Mean nearest-neighbour distance and effective hole mass for a set of crystals that contain tin

The table below lists the calculated mean nearest-neighbour distance and effective hole mass of 8 crystals that contain tin. All values were obtained with r2SCAN in VASP.

| crystal | structure | mean nearest-neighbour distance (Å) | hole mass (mₑ) |
|---|---|---|---|
| TiSn3Se4S4 | Cm | 2.55 | 0.8 |
| SnSeS | I2_12_12_1 | 2.46 | 0.6 |
| HfCd2Cu4SnS8 | Amm2 | 2.36 | 0.5 |
| SnPb3F12 | P4/mmm | 2.08 | 0.9 |
| Ca2SnO4 | I4/mmm | 2.07 | 1.3 |
| SnTe2O6 | Pa-3 | 1.89 | 7.7 |
| HfSiSn2O8 | R3m | 1.79 | 3.2 |
| Si2GeSnO8 | C2 | 1.66 | 3.4 |

Among these crystals, TiSn3Se4S4 has the largest mean nearest-neighbour distance (2.55 Å), while Si2GeSnO8 has the smallest (1.66 Å). When the crystals are compared pairwise, the one with the larger effective hole mass mostly has the smaller mean nearest-neighbour distance. An exception is found in TiSn3Se4S4 and HfCd2Cu4SnS8. The effective hole mass is 0.8 mₑ for TiSn3Se4S4 and 0.5 mₑ for HfCd2Cu4SnS8, so TiSn3Se4S4 has the larger effective hole mass, while its mean nearest-neighbour distance, 2.55 Å, is larger than that of HfCd2Cu4SnS8, 2.36 Å.